Table of band gap and ionisation energy for single layers

The following table holds results for 13 single layers, namely their band gap and ionisation energy. These were computed with PBE0@PBE in GPAW. Before these calculations, the structures had been relaxed with a different method, r2SCAN+D3(BJ).

| crystal | band gap (eV) | ionisation energy (eV) |
|---|---|---|
| AlCl3 | 7.86 | 9.3 |
| PbI2 | 3.97 | 7.2 |
| Ge2CO2 | 3.86 | 8.8 |
| Pd3P2S8 | 3.71 | 7.8 |
| AuBr | 3.67 | 6.2 |
| InS | 3.33 | 7.2 |
| As2Se3 | 3.31 | 6.3 |
| ZrIN | 3.25 | 6.8 |
| Ga5InTe6 | 2.82 | 6.0 |
| Zr2PtSnS8 | 2.49 | 7.3 |
| Zr2Se3S | 2.14 | 6.6 |
| HfSe2 | 2.12 | 6.4 |
| La2GeBr2 | 1.39 | 5.2 |

The two ends of the band gap column are AlCl3, whose value of 7.86 eV is the largest, and La2GeBr2, whose value of 1.39 eV is the smallest. The band gap mostly follows the ionisation energy, so that a higher ionisation energy tends to come with a larger band gap. This does not hold for Zr2PtSnS8 and AuBr. Although Zr2PtSnS8 has the higher ionisation energy of the two (7.3 eV against 6.2 eV), its band gap is smaller, at 2.49 eV against 3.67 eV. Another case that does not follow the tendency is HfSe2 compared with Ga5InTe6. With 6.4 eV, HfSe2 has the higher ionisation energy of the two, against 6.0 eV for Ga5InTe6, but its band gap of 2.12 eV is smaller than the 2.82 eV found for Ga5InTe6.